# Band gaps of crystals that contain oxygen from calculation

We calculated the band gaps of 7 crystals that contain oxygen with PBEsol, using GPAW, and collect the results in the table below. Structural relaxation had been carried out separately with PBE before the properties were computed. The mean atomic mass listed in the table is not a calculated quantity but follows directly from the chemical formula.

```
crystal	structure	mean atomic mass (u)	band gap (eV)
HfTiCd2O6	R3	54.72	2.1
CoPdO2	R-3m	49.34	0.0
RuO2	rutile	44.36	0.0
LiNb2AgO6	R3	39.66	2.5
SrCaTiSnO6	Pmmm	39.03	2.8
VGaO4	I-4m2	30.78	0.4
VO2	Pnma	27.65	0.0
```

Within this set, the mean atomic mass and the band gap show no clear relation to each other.